Table of minimum direct gaps for crystals that contain sulfur

Using VASP and PBE+D3(BJ), the minimum direct gaps were calculated for 16 crystals that contain sulfur, as listed in the table below. The structures used here come from an earlier relaxation with PBE. The mean atomic mass in the table is not a calculated result. It follows directly from the formula. Calculations of this type leave open whether every one of these crystals can be made, and some have only ever existed on paper.

| crystal | mean atomic mass (u) | minimum direct gap (eV) |
|---|---|---|
| K5LiS6 (Amm2) | 33 | 1.738 |
| AlAgSeS (Cc) | 61 | 1.445 |
| In2S3 (R-3c) | 65 | 0.499 |
| Ag2S (Cmcm) | 83 | 0.920 |
| CsGaS2 (C2/c) | 67 | 3.018 |
| SnSeS (Imma) | 77 | 0.429 |
| AuBS2 (I-42d) | 68 | 1.541 |
| Rb5LiS6 (Amm2) | 52 | 1.552 |
| Cd4SeS3 (P3m1) | 78 | 0.670 |
| MgS (P3m1) | 28 | 3.359 |
| Mg4CdTe4S (Imm2) | 75 | 1.630 |
| Sn4Se5S3 (Cm) | 80 | 0.411 |
| NaBiSeS (Pmn2_1) | 86 | 0.976 |
| CdS (wurtzite) | 72 | 1.101 |
| CdS (zinc blende) | 72 | 1.032 |
| Cs5LiS6 (Amm2) | 72 | 1.464 |

In general, where the mean atomic mass is higher, the minimum direct gap is smaller, with some exceptions. Mg4CdTe4S and In2S3 go against this: Mg4CdTe4S has a mean atomic mass of 75 u and In2S3 one of 65 u, but the minimum direct gap is 1.630 eV for Mg4CdTe4S and 0.499 eV for In2S3, so that of Mg4CdTe4S is larger. CsGaS2 and AuBS2 have nearly the same mean atomic mass (67 u and 68 u) but clearly different minimum direct gaps (3.018 eV and 1.541 eV).